Density and lattice parameter a for a set of crystals of space group P2/m that contain sulfur

We calculated the density and lattice parameter a of 8 crystals of space group P2/m that contain sulfur with PET-MAD-S 1.6+D3(BJ) in UPET 0.3.1, and the table summarizes the results. Unlike the other columns, the mean atomic mass follows from the chemical formula and needs no calculation.

| crystal | density (g/cm³) | mean atomic mass (u) | a (Å) |
|---|---|---|---|
| Zr3HfSn4S16 | 4.289 | 60 | 7.3473 |
| Sb4Se3S3 | 5.248 | 82 | 6.8406 |
| ZrSeS | 4.624 | 67 | 6.0045 |
| ZrSnS4 | 4.069 | 56 | 5.8918 |
| Hf3TiS8 | 5.405 | 70 | 5.8134 |
| HfTiS4 | 4.757 | 59 | 5.7575 |
| TiPtS4 | 5.396 | 62 | 5.6703 |
| PtSnS4 | 5.905 | 74 | 5.4842 |

The density and the lattice parameter a tend to move in opposite directions here: a higher density usually comes with a smaller lattice parameter a. Sb4Se3S3 and ZrSnS4 go against this trend. Sb4Se3S3 has the higher density of the two (5.248 g/cm³ against 4.069 g/cm³), yet its lattice parameter a (6.8406 Å) is larger than that of ZrSnS4 (5.8918 Å). The lattice parameter a ranges from 5.4842 Å for PtSnS4 to 7.3473 Å for Zr3HfSn4S16.